For this part of the work we calculated the density and volume per atom of 8 crystals that contain sulfur, using PBE+D3(BJ) as implemented in the unnamed plane-wave code, and the results are collected in the table below. The mean atomic mass in the table is not a result of the calculations but follows directly from the formula.

```
crystal,density (g/cm³),mean atomic mass (u),volume per atom (Å³)
Sb4Te2Se3S (Pm),6.097,101.12,27.54
GaSb3Te2Se3S (Cm),5.850,95.92,27.23
BiAsTe2S (R3m),7.050,114.23,26.90
Sb2TeS2 (R-3m),5.522,87.05,26.18
Ga5In3Te2Se2S4 (P3m1),4.944,77.15,25.91
LiGaS2 (P-4m2),3.128,35.20,18.68
PdS2 (Pbca),5.186,56.85,18.20
NbWMo2S8 (Cm),5.707,60.43,17.58
```

As the density becomes higher, the mean atomic mass generally becomes higher as well, though a few crystals may depart from this pattern. Against this trend, PdS2 combines a higher density than Ga5In3Te2Se2S4 (5.186 g/cm³ versus 4.944 g/cm³) with a mean atomic mass that is lower (56.85 u versus 77.15 u). Although the atoms of Ga5In3Te2Se2S4 are heavier, it is the less dense of the two because they take up more room, with a volume per atom of 25.91 Å³ against 18.20 Å³ for PdS2. Since density is the mean atomic mass divided by the volume per atom, the larger volume accounts for the result.